Calculated surface energy, density of states near the Fermi level and work function of films with (100) faces

We calculated the surface energy, density of states near the Fermi level and work function of 11 films with (100) faces. The method was PBE. The calculations ran in GPAW 26.7.0.

```
crystal        crystal structure    film  surface energy (J/m²)  DOS within 0.2 eV of the Fermi level (states/eV per atom)  work function (eV)
IrWO4(100)                  Cmmm   9.9 Å                   1.69                                                      0.615                 5.6
CoNi3Pt2(100)               C2/m  19.2 Å                   1.36                                                      1.343                 5.1
PtMo(100)                   Pmma  11.2 Å                   2.28                                                      0.984                 5.0
IrMo(100)                   Pmma   8.9 Å                   2.51                                                      0.869                 4.8
NiPtSi2(100)              Pmn2_1   5.2 Å                   1.53                                                      0.468                 4.7
LuNi2B2C(100)             I4/mmm   3.5 Å                   2.13                                                      0.531                 4.5
TiAgPd2(100)                Pmmn   6.9 Å                   1.30                                                      0.605                 4.5
GaIn5Pt3(100)              I-4m2   9.1 Å                   0.78                                                      0.460                 4.3
AlSb(100)                  I-4m2  10.9 Å                   0.37                                                      0.433                 4.2
Ag(100)                     C2/m   5.9 Å                   0.91                                                      0.396                 4.1
HfSi2(100)                  Fddd   3.8 Å                   1.80                                                      0.555                 3.7
```

Crystals with a higher density of states near the Fermi level mostly have a larger work function as well. Not every pair follows the trend. For HfSi2(100), the density of states near the Fermi level is 0.555 states/eV per atom and the work function is 3.7 eV. For GaIn5Pt3(100), they are 0.460 states/eV per atom and 4.3 eV. So HfSi2(100) has the higher density of states near the Fermi level but the smaller work function. IrWO4(100) has the largest work function, with 5.6 eV. HfSi2(100) has the smallest, with 3.7 eV.